# Calculated outward shift of the neighbours and maximum shift of a host atom of point defects in crystals that contain germanium

We calculated the outward shift of the neighbours and maximum shift of a host atom of 9 point defects in crystals that contain germanium with PBEsol in VASP 6.6.1. The results are collected in the table below.

| crystal | crystal structure | defect | mean outward shift of neighbours (Å) | max. shift of a host atom (Å) |
|---|---|---|---|---|
| Ge2SnSe2S | P3m1 | Se-on-S antisite, cell of 24 atoms | 0.05 | 0.072 |
| Si3Ge3N8 | P-6 | Si-on-Ge antisite, cell of 28 atoms | -0.08 | 0.086 |
| MgGeN2 | P3m1 | Ge-on-Mg antisite, +1.6% biaxial strain in the (0001) plane, cell of 36 atoms | -0.14 | 0.168 |
| HfTi2GeO8 | Cmm2 | Ti vacancy (site 2 of 2), cell of 23 atoms | 0.15 | 0.186 |
| SiGeC | P3m1 | Si-on-C antisite (next to 1 Ge and 3 Si), cell of 24 atoms | 0.24 | 0.262 |
| CdGeH2O4 | Pm | Cd vacancy, cell of 31 atoms | -0.08 | 0.337 |
| SiGe | P-6m2 | Ge vacancy (next to 4 Ge), cell of 31 atoms | -0.25 | 0.457 |
| Si2GeSn | R3m | Sn vacancy, cell of 27 atoms | -0.56 | 0.738 |
| Si5Ge3Sn4 | Cm | Ge vacancy (next to 3 Si and 1 Sn), cell of 35 atoms | -0.63 | 2.299 |

Crystals with a larger outward shift of the neighbours mostly have a smaller maximum shift of a host atom. This is a tendency, not a strict rule. The Si-on-C antisite in SiGeC and the Si-on-Ge antisite in Si3Ge3N8 do not follow this tendency. The Si-on-C antisite in SiGeC has the larger outward shift of the neighbours (0.24 Å against -0.08 Å), but its maximum shift of a host atom is larger (0.262 Å against 0.086 Å). For the 3 crystals that contain tin, the mean maximum shift of a host atom is 1.036 Å, compared with 0.249 Å for the others.